Density and mean nearest-neighbour distance of crystals that contain oxygen: calculated values

For 17 crystals that contain oxygen, the density and mean nearest-neighbour distance were computed at the PET-MAD-S 1.6 level with UPET 0.3.1. The values are given in the table.

```
crystal                    density (g/cm³)  mean nearest-neighbour distance (Å)
LiTaO3 (R3c)                         7.479                                 1.93
Li6TeO6 (R-3)                        3.446                                 1.90
HfWO5 (I4mm)                         5.496                                 1.86
ScAuSn2O6 (Pmm2)                     7.108                                 2.04
GeSnO3 (cubic perovskite)            6.141                                 2.17
BaCaTiNbO6 (P4mm)                    5.405                                 2.12
TiO2 (C2/m)                          3.722                                 1.85
Sr2InCu3O7 (Pmmm)                    6.216                                 2.03
CuBiO2 (Immm)                        7.759                                 1.91
ZnCoPt2O4 (P2/m)                    11.219                                 1.92
Co3O4 (Fd-3m)                        6.341                                 1.88
BiO2 (fluorite)                      9.826                                 2.36
CaPbO3 (cubic perovskite)            6.630                                 2.27
Re3MoO12 (P4/mmm)                    6.634                                 1.87
W2SiGeO8 (Cmm2)                      8.449                                 1.85
Ga3InO6 (Cm)                         6.128                                 1.88
Y2Ge2O7 (Fd-3m)                      5.926                                 1.97
```

Within this set of crystals, the mean nearest-neighbour distance showed no clear dependence on the density.